For 9 crystals of space group P6_3/mmc, elastic constant C33 and maximum zone-centre phonon frequency without LO shift were calculated with MACE-MPA-0 using MACE. The results are given below. Mean atomic masses are obtained from the formulas, not from the calculations.

| crystal | mean atomic mass (u) | C33 (GPa) | max. phonon at Γ, no LO shift (cm⁻¹) |
|---|---|---|---|
| CuScO2 | 35.1 | 334.25 | 720.5 |
| BeReN2 | 55.8 | 524.75 | 607.8 |
| ScZn4AlO7 | 34.3 | 260.58 | 600.8 |
| ScInO2 | 47.9 | 360.77 | 533.2 |
| Hf4AlN3 | 97.9 | 294.03 | 477.2 |
| Zr2CrN | 62.1 | 105.36 | 381.4 |
| Nb2Hg | 128.8 | 325.72 | 174.5 |
| InPb2N | 135.8 | 47.29 | 172.3 |
| RbAuTe2 | 134.4 | 55.77 | 128.5 |

The highest maximum zone-centre phonon frequency without LO shift in the table belongs to CuScO2 (720.5 cm⁻¹), the lowest to RbAuTe2 (128.5 cm⁻¹). A higher maximum zone-centre phonon frequency without LO shift is mostly accompanied by a lower mean atomic mass.

CuScO2 and ScZn4AlO7 deviate from this tendency. CuScO2 has the higher maximum zone-centre phonon frequency without LO shift of the two (720.5 cm⁻¹ against 600.8 cm⁻¹), yet its mean atomic mass is higher than that of ScZn4AlO7 (35.1 u against 34.3 u). For the subset of 3 crystals that contain oxygen, the average maximum zone-centre phonon frequency without LO shift is 618.2 cm⁻¹. The complementary subset averages 323.6 cm⁻¹.